# Results for crystals of space group P3m1: formation energy, longitudinal speed of sound and density

The following table lists 13 crystals of space group P3m1 together with their formation energy, longitudinal speed of sound and density, values that were obtained from PBEsol calculations carried out in the unnamed plane-wave code.

```
crystal      formation energy (eV/atom)  longitudinal speed of sound (km/s)  density (g/cm³)
Si11Ge                             0.00                               8.140             2.61
K2GeSnSb2                         -0.28                               3.274             4.22
TiNb2SiC4                          0.01                               7.073             5.07
BeCd2Se3                          -0.54                               3.877             5.39
AlGa5N6                           -0.73                               7.701             5.67
Ga2SbAsN2                          0.20                               4.807             5.90
CoNi2Mo2Si4                       -0.15                               6.590             6.46
ZnHgTeSe                          -0.29                               3.173             6.95
ZrNb2CN2                          -1.19                               8.183             7.88
AlWCN                             -0.25                               6.099             8.38
HfNbMo2N4                         -0.91                               7.124            10.41
Hf2CrCN2                          -1.20                               6.424            11.64
ZrTi3Re8                          -0.22                               5.021            14.72
```

Of all the crystals listed, ZrNb2CN2 shows the highest longitudinal speed of sound (8.183 km/s), while the lowest longitudinal speed of sound belongs to ZnHgTeSe (3.173 km/s). No clear relation between the formation energy and the longitudinal speed of sound emerges from these results. Taken as a group, the 3 crystals that contain niobium show a mean longitudinal speed of sound of 7.460 km/s, compared with 5.511 km/s for the others.